This page collects calculated electron mean free path at 300 K and mean nearest-neighbour distance for 13 crystals that contain copper. The calculations used PBEsol as implemented in the unnamed plane-wave code.

```
crystal	electron mean free path at 300 K (nm)	mean nearest-neighbour distance (Å)
SrZnCuGe2 (I-4m2)	12.06	2.6544
InCuSn (half-Heusler)	13.35	2.7362
CuPt3 (P4/mmm)	6.14	2.6560
CuPd3 (I4/mmm)	9.93	2.6801
Cu4PdSn (F-43m)	5.31	2.5591
CuW3 (Cu3Au type)	7.41	2.7442
InCuAg (half-Heusler)	16.62	2.6269
Ti2CuMo (Heusler)	5.52	2.6630
Nb3Cu2 (I4/mmm)	6.20	2.6610
AlCu (R-3m)	15.03	2.5790
CuIr (P-3m1)	7.04	2.5789
Al7Cu (Cmmm)	13.41	2.7495
AlCuRh2 (Pmm2)	10.21	2.5693
```

Knowing the mean nearest-neighbour distance of a crystal in this table says little about its electron mean free path at 300 K. The largest mean nearest-neighbour distance in the table belongs to Al7Cu (2.7495 Å), the smallest to Cu4PdSn (2.5591 Å).